# Comparing crystals that contain zirconium by density and volume per atom

For 13 crystals that contain zirconium, we calculated the density and volume per atom with PET-MAD-S 1.6, using UPET 0.3.1, and gathered the results in the table. Unlike the other properties, the mean atomic mass needs no calculation beyond simple arithmetic, since it comes straight from the formula.

\begin{tabular}{lrrrr}
\hline
crystal & structure & density (g/cm³) & volume per atom (Å³) & mean atomic mass (u) \\
\hline
ZrHf4N5 & Immm & 12.38 & 11.736 & 88 \\
ZrTe & WC type & 7.45 & 24.387 & 109 \\
ZrNb4C2N3 & R3m & 7.71 & 11.386 & 53 \\
Zr2TiMoN4 & P2/m & 7.27 & 10.908 & 48 \\
Zr5Si3 & P6\_3/mcm & 5.80 & 19.351 & 68 \\
ZrTi2NbN4 & P2/m & 6.66 & 10.472 & 42 \\
ZrTiSi2 & Pmm2 & 4.88 & 16.607 & 49 \\
Ba2ZrHfS6 & P-3m1 & 4.78 & 25.606 & 74 \\
ZrHfTi2Si4 & Pmmm & 6.15 & 16.113 & 60 \\
ZrTaSi4 & F222 & 6.96 & 15.296 & 64 \\
LuZrAu3Pt & Cm & 15.36 & 18.962 & 175 \\
ZrHfH4 & R-3m & 8.42 & 8.997 & 46 \\
ZrIn3N4 & Pm-3m & 8.10 & 12.606 & 61 \\
\hline
\end{tabular}

The mean atomic mass generally follows the volume per atom. Crystals with a larger volume per atom mostly show a higher mean atomic mass, even if not all of them do. Not every crystal fits. ZrTiSi2 has a volume per atom of 16.607 Å³ and ZrHf4N5 one of 11.736 Å³, so the volume per atom of ZrTiSi2 is larger. Yet the mean atomic mass of ZrTiSi2 is lower: 49 u against 88 u. Ba2ZrHfS6 and LuZrAu3Pt break the pattern too: Ba2ZrHfS6 has the larger volume per atom (25.606 Å³ against 18.962 Å³), yet its mean atomic mass is lower than that of LuZrAu3Pt (74 u against 175 u). Ba2ZrHfS6 has the largest volume per atom in the table, at 25.606 Å³, and ZrHfH4 the smallest, at 8.997 Å³.